We calculated the density and volume per atom for 13 crystals of space group I-4m2 with AM05 in Quantum ESPRESSO, and the results are listed below. The mean atomic mass in the table is not a result of the calculations. It follows directly from the chemical formula.

```
crystal   density (g/cm³)  mean atomic mass (u)  volume per atom (Å³)
Cd2HgTe3              6.4                   135                 34.99
In3Sb2As              5.6                   110                 32.65
ZnCd2Te3              5.7                   112                 32.54
In3AsP2               5.0                    80                 26.44
In2BP3                4.6                    56                 20.18
YTaO4                 6.3                    56                 14.66
YV2BiO8               5.3                    44                 13.82
CaZn2O3               4.5                    36                 13.42
Zn2CdO3               6.1                    49                 13.21
ScTaO4                6.1                    48                 13.16
MgZn2O3               4.7                    34                 11.89
TaAlO4                6.5                    45                 11.56
B3PN2                 3.3                    15                  7.58
```

The largest volume per atom belongs to Cd2HgTe3 (34.99 Å³), and the smallest to B3PN2 (7.58 Å³). There is a tendency here: a larger volume per atom usually goes along with a higher mean atomic mass. The trend is not followed by YV2BiO8 and Zn2CdO3. The volume per atom of YV2BiO8 is larger (13.82 Å³, against 13.21 Å³ for Zn2CdO3), while the mean atomic mass of YV2BiO8, at 44 u, is lower than the 49 u of Zn2CdO3. Likewise, CaZn2O3 has a larger volume per atom than ScTaO4 (13.42 Å³ and 13.16 Å³), and still its mean atomic mass (36 u) is lower than that of ScTaO4 (48 u).